Results for crystals that contain copper, volume per atom and formation energy

Calculated volume per atom and formation energy are given for 16 crystals that contain copper. The calculations were done with r2SCAN+D3(BJ) in the unnamed plane-wave code.

```
crystal        structure  volume per atom (Å³)  formation energy (eV/atom)
ZnCu2GeTe4           I-4                26.674                     −0.1988
BeCu2GeTe3Se          P1                23.759                     −0.2300
InCuSeS               Cc                22.448                     −0.6107
Cu2WP2Cl2           Fmm2                21.753                     −0.1651
CuInS2             I-42d                20.878                     −0.6901
GaCdCuS3              Cc                20.340                     −0.7664
AlInCu2S4          P-3m1                20.224                     −0.6953
Ca2CuBr2O2        I4/mmm                18.102                     −2.2621
InCuAu2            P-6m2                17.139                      0.0357
InCuPd2            P-6m2                15.624                     −0.1597
LiCuS           P6_3/mmc                14.165                     −0.8484
CuIr                R-3m                12.905                      0.1013
GaCuO2              I4mm                12.635                     −0.9305
CuScO2              R-3m                12.569                     −2.6065
CuH12C4N20Cl2       P4nc                 9.936                     −0.0589
CuH6C2            P2_1/c                 7.669                      0.1288
```

No clear tendency links the volume per atom to the formation energy in these data. At the top of the range in volume per atom stands ZnCu2GeTe4, with 26.674 Å³. At the bottom stands CuH6C2, with 7.669 Å³.